### Table of density and volume per atom for crystals that contain tungsten

The following table contains the density and volume per atom of 6 crystals that contain tungsten. None of the values are measured. They were obtained from calculations with revPBE in VASP. The column for mean atomic mass comes from the chemical formula alone and not from the calculations.

```
crystal    structure  density (g/cm³)  volume per atom (Å³)  mean atomic mass (u)
NiPdIrWMo      P-3m1             14.3                  14.8                 127.4
WSi2          P6_222              9.7                  13.7                  80.0
WC         rock salt             15.3                  10.6                  97.9
WC           WC type             15.3                  10.6                  97.9
WC              Cmmm             13.6                  12.0                  97.9
WSi2          I4/mmm              9.6                  13.8                  80.0
```

The density and the mean atomic mass tend to rise together: most crystals with a higher density also have a higher mean atomic mass. Not every pair follows this rule. With 15.3 g/cm³ against 14.3 g/cm³, WC (rock salt) has a higher density than NiPdIrWMo, but its mean atomic mass is lower: 97.9 u compared with 127.4 u. The atoms of NiPdIrWMo occupy more room than those of WC (rock salt), at 14.8 Å³ against 10.6 Å³ per atom. This is why NiPdIrWMo is less dense even though its atoms are heavier. The 3 crystals that contain carbon have a mean density of 14.7 g/cm³, compared with 11.2 g/cm³ for the others.